Crystals that contain tellurium and their elastic constant C12 and elastic constant C13

For 18 crystals that contain tellurium, the elastic constant C12 and elastic constant C13 were calculated with MACE-MPA-0. The calculations were run in MACE, and the results are collected in the table below.

```
crystal,C12 (GPa),C13 (GPa)
Zr2AlBiTe2 (P-4m2),69.9,46.77
Zn4TeSe2S (I-42m),45.3,45.26
MgZn3TeS3 (P3m1),42.0,33.60
Cd5TeSe4 (I-4m2),21.8,33.28
Mn5HgTe6 (P3m1),32.7,29.23
MgTe (NiAs type),34.8,27.76
Zn3HgTe2SeS (P3m1),34.6,27.73
In2TeSe (P4/mmm),35.3,27.23
Mg5Te4S (R3m),33.0,26.81
Na2Li2TeO (R-3m),40.5,25.90
ZnHgTeSe (R3m),29.7,25.43
MgZnCdTe3 (P3m1),28.0,22.92
GaAuGeTe4 (I-4),19.8,22.61
ZnCdHgTe3 (P3m1),27.3,22.50
MgSnTe2 (P4/mmm),30.8,18.28
HgPbTeS (R3m),23.7,16.67
TaTe4 (P4/mcc),29.8,14.24
LiInTe2 (R3m),22.1,11.09
```

The elastic constant C13 ranges from 11.09 GPa for LiInTe2 to 46.77 GPa for Zr2AlBiTe2. A higher elastic constant C12 usually goes together with a higher elastic constant C13 in this table. The tendency does not hold for MgSnTe2 and Cd5TeSe4: MgSnTe2 has the higher elastic constant C12, 30.8 GPa against 21.8 GPa, but a lower elastic constant C13, 18.28 GPa against 33.28 GPa. The tendency is broken once more by Na2Li2TeO in comparison with Mn5HgTe6. Of the two, Na2Li2TeO shows the higher elastic constant C12, 40.5 GPa as opposed to 32.7 GPa. Its elastic constant C13 of 25.90 GPa is lower than that of Mn5HgTe6, which is 29.23 GPa.